The table below lists the density of states near the Fermi level and maximum shift of a host atom of 7 point defects in crystals that contain phosphorus, all calculated with PBE in CP2K 2026.2.

\begin{tabular}{lrrrr}
\hline
crystal & crystal structure & defect & DOS within 0.4 eV of the Fermi level (states/eV per atom) & max. shift of a host atom (Å) \\
\hline
YPbPSe & P4/mmm & Y interstitial, cell of 33 atoms & 0.23 & 0.582 \\
RbTiPBr2 & P-6m2 & Ti-on-P antisite, cell of 35 atoms & 0.48 & 0.222 \\
GaAlP2 & P4/mmm & Al-on-P antisite (next to 4 Al and 2 Ga), cell of 32 atoms & 0.36 & 0.193 \\
Cr2WP3 & P-6m2 & P-on-Cr antisite, cell of 24 atoms & 0.56 & 0.112 \\
Al6PN5 & P3m1 & Li interstitial, cell of 37 atoms & 0.13 & 0.105 \\
Rh2P & antifluorite & Rh vacancy, cell of 23 atoms & 0.38 & 0.087 \\
Sn4As3P & Pm-3m & As vacancy, cell of 31 atoms & 0.43 & 0.018 \\
\hline
\end{tabular}

The Y interstitial in YPbPSe comes out with the largest maximum shift of a host atom in the table, 0.582 Å, while the As vacancy in Sn4As3P has the smallest, 0.018 Å. The maximum shift of a host atom and the density of states near the Fermi level do not seem to be connected in any clear way here.